# Calculated volume per atom and density for crystals of two elements

Calculations with PBEsol in the unnamed code were carried out for 11 crystals of two elements, and the resulting volume per atom and density are tabulated below. Mean atomic masses are taken from the chemical formula and are not results of the calculations.

```
crystal	structure	mean atomic mass (u)	volume per atom (Å³)	density (g/cm³)
V8Au	I4/mmm	67.17	13.358	8.3
RuB2	P6_3/mmc	40.90	8.755	7.8
Nb3Si	P4_2/n	76.70	16.630	7.7
LaNi	Cmcm	98.80	21.682	7.6
AlAg	C2/m	67.43	17.026	6.6
In7Te10	R32	122.34	35.386	5.7
GeSn5	Cm	111.03	32.818	5.6
LiIn	CsCl type	60.88	18.698	5.4
AlSb	rock salt	74.37	23.051	5.4
Al8Mo3	C2/m	45.79	14.841	5.1
TiSi	Pnma	37.98	14.501	4.3
```

Where the mean atomic mass is higher, the volume per atom is usually larger too. This does not hold for V8Au and Al8Mo3. The mean atomic mass of V8Au is higher, 67.17 u against 45.79 u, while its volume per atom is smaller, 13.358 Å³ against 14.841 Å³. Among the crystals listed, the volume per atom is largest for In7Te10 at 35.386 Å³ and smallest for RuB2 at 8.755 Å³.